**Bulk modulus, Young's modulus, longitudinal speed of sound and Poisson's ratio of crystals of three elements**

This table holds the bulk modulus, Young's modulus, longitudinal speed of sound and Poisson's ratio of 14 crystals of three elements. The numbers come from MACE-MPA-0 calculations run in MACE.

```
crystal            bulk modulus (GPa)  Young's modulus (GPa)  longitudinal speed of sound (km/s)  Poisson's ratio
SnSiO4 (P2_12_12)              229.05                 302.56                               8.136            0.280
TiV7O16 (P1)                   165.18                 164.69                               7.674            0.334
TaNb3O8 (Cmmm)                 239.37                 204.63                               7.141            0.357
Fe8CN (Fm-3m)                  225.17                 253.39                               6.955            0.312
Zr2HfN3 (P2/m)                 258.40                 328.71                               6.804            0.288
Co4CuRu (C2/m)                 191.61                 255.65                               5.863            0.278
CdSnO3 (Pca2_1)                140.75                 145.60                               5.450            0.328
Hf2ZnO5 (Cmcm)                 131.82                 137.95                               5.152            0.326
ZrNbRu2 (P4/mmm)               177.26                 104.20                               4.889            0.402
CoPtSi (Pm)                    201.98                 166.97                               4.857            0.362
Nb6InCd (Pm-3)                 116.80                 141.03                               4.668            0.299
ScCrGa2 (P4/mmm)                75.17                 102.67                               4.667            0.272
TiOsSb (P31m)                  141.89                 104.22                               4.196            0.378
GaInSb2 (C222)                  47.42                  45.22                               3.204            0.341
```

- Compare the Young's modulus and bulk modulus columns. Mostly, where the Young's modulus is higher, the bulk modulus is higher too.
- Take CdSnO3 and ZrNbRu2. The Young's modulus of CdSnO3 is higher (145.60 GPa vs. 104.20 GPa), but its bulk modulus is lower (140.75 GPa vs. 177.26 GPa). This goes against the trend.
- For ZrNbRu2 and ScCrGa2, the Young's modulus is close: 104.20 GPa versus 102.67 GPa. The bulk modulus is not close: 177.26 GPa versus 75.17 GPa.